# Table of calculated elastic constant C13, volume per atom and transverse speed of sound for crystals of two elements

For 14 crystals of two elements, the elastic constant C13, volume per atom and transverse speed of sound were calculated with vdW-DF-cx. The calculations were performed with SIESTA 5.4.2, and the results are collected in the table.

```
crystal	structure	C13 (GPa)	volume per atom (Å³)	transverse speed of sound (km/s)
AlN	wurtzite	101.58	10.61	6.113
TiO2	rutile	162.23	10.45	4.773
Si3Ge	P-4m2	53.99	21.30	4.310
CaAl2	P6/mmm	29.99	22.19	4.260
GaN	wurtzite	92.69	11.67	4.208
ZrO2	P4_2/nmc	77.46	11.22	3.717
Si3Sn	P-4m2	47.97	23.91	3.542
MgS	P6_3mc	38.62	23.42	2.983
GeTe	R3m	39.10	27.74	2.513
ZnS	P6_3mc	49.06	19.43	2.420
CuIr	WC type	143.18	13.18	2.379
GeS2	I-42d	28.66	22.62	2.293
MgSe	wurtzite	33.35	27.05	2.116
CdS	P6_3mc	51.27	24.80	1.796
```

The highest elastic constant C13 in the table is found for TiO2, at 162.23 GPa, and the lowest for GeS2, at 28.66 GPa. Where the elastic constant C13 is higher, the volume per atom is mostly smaller. An exception to this trend is GeTe: its elastic constant C13 is higher than that of GeS2 (39.10 GPa vs 28.66 GPa), yet its volume per atom is larger (27.74 Å³ vs 22.62 Å³).